Calculated values of density and volume per atom for 14 crystals that contain tungsten follow. Method: PBE+D3(BJ), program: the unnamed code. The mean atomic mass is not a calculated result. It follows from the formula.

| crystal | mean atomic mass (u) | density (g/cm³) | volume per atom (Å³) |
|---|---|---|---|
| W2Te3Se (P-6m2) | 138.2 | 9.9 | 23.1 |
| ZrWTe4 (Pmn2_1) | 130.9 | 8.4 | 26.0 |
| WMo3Te6Se2 (Pm) | 116.3 | 8.3 | 23.3 |
| TiW3Te4S4 (Pm) | 103.2 | 8.0 | 21.3 |
| WMoSe4 (Pmmn) | 99.3 | 8.3 | 19.8 |
| TaWSe2S2 (P-6m2) | 97.8 | 8.4 | 19.3 |
| NbW2Se2S4 (Cm) | 83.0 | 7.4 | 18.5 |
| Hf2TiWSe3S5 (Pm) | 82.2 | 6.6 | 20.6 |
| W2Se3O3 (Cmm2) | 81.6 | 5.3 | 25.4 |
| WSnS4 (P-6m2) | 71.8 | 6.1 | 19.5 |
| W4MoSn3S16 (P-6m2) | 70.9 | 6.1 | 19.2 |
| W4Mo3SnS16 (P-6m2) | 69.0 | 6.4 | 18.0 |
| NbW2MoS8 (Pmm2) | 67.8 | 6.4 | 17.6 |
| NbWS4 (P-6m2) | 67.5 | 6.2 | 18.0 |

Of all entries, W2Te3Se reaches the highest density (9.9 g/cm³), while W2Se3O3 has the lowest (5.3 g/cm³). Crystals with a higher mean atomic mass mostly have a higher density as well. Compare W2Se3O3 with NbW2MoS8: mean atomic mass 81.6 u and 67.8 u, density 5.3 g/cm³ and 6.4 g/cm³. Here the higher mean atomic mass comes with the lower density. Although the atoms of W2Se3O3 are heavier on average than those of NbW2MoS8, W2Se3O3 is less dense. The volume per atom is 25.4 Å³ against 17.6 Å³, and since density is mean atomic mass divided by volume per atom, this explains the difference. A pair close in mean atomic mass is NbW2Se2S4 and W2Se3O3 (83.0 u, 81.6 u). Their densities are 7.4 g/cm³ and 5.3 g/cm³. Mean density: 8.7 g/cm³ for the 4 entries that contain tellurium, 6.7 g/cm³ for the rest.